The table lists the volume per atom and formation energy of 15 crystals that contain aluminium, calculated with LAK in VASP 6.6.1.

| crystal | volume per atom (Å³) | formation energy (eV/atom) |
|---|---|---|
| AlIn4Sb5 (R3m) | 36.14 | -0.3036 |
| AlSb (zinc blende) | 30.77 | -0.2470 |
| AlSn3N (Pm-3m) | 21.83 | 0.8027 |
| CaAl2 (cubic Laves) | 21.11 | -0.3413 |
| HfAlPd2 (Heusler) | 16.92 | -0.7259 |
| TaAl5 (P6_322) | 16.07 | -0.1860 |
| Al5Mo (P6_322) | 15.25 | -0.2790 |
| Al5W (P6_322) | 15.14 | -0.1818 |
| Al3Cu (C2/m) | 14.87 | -0.0458 |
| VAl (Cmmm) | 14.42 | -0.3227 |
| Ti4AlSiC2 (P-6m2) | 13.61 | -0.7703 |
| TiTa2AlC2 (P6_3/mmc) | 13.20 | -0.7522 |
| LaAlO3 (Imma) | 11.12 | -3.6673 |
| ScAlInN3 (P3m1) | 10.97 | -1.0125 |
| Al2O3 (R3m) | 9.11 | -3.2379 |

A larger volume per atom was, as a rule, accompanied by a higher formation energy. Against this tendency, the volume per atom of AlIn4Sb5 (36.14 Å³) exceeded that of Al3Cu (14.87 Å³), while the formation energy of AlIn4Sb5, at -0.3036 eV/atom, was lower than that of Al3Cu, at -0.0458 eV/atom. Of the crystals listed, AlSn3N had the highest formation energy (0.8027 eV/atom) and LaAlO3 the lowest (-3.6673 eV/atom). For LaAlO3 and ScAlInN3, the volume per atom was almost equal (11.12 Å³ against 10.97 Å³), whereas the formation energy differed clearly (-3.6673 eV/atom against -1.0125 eV/atom).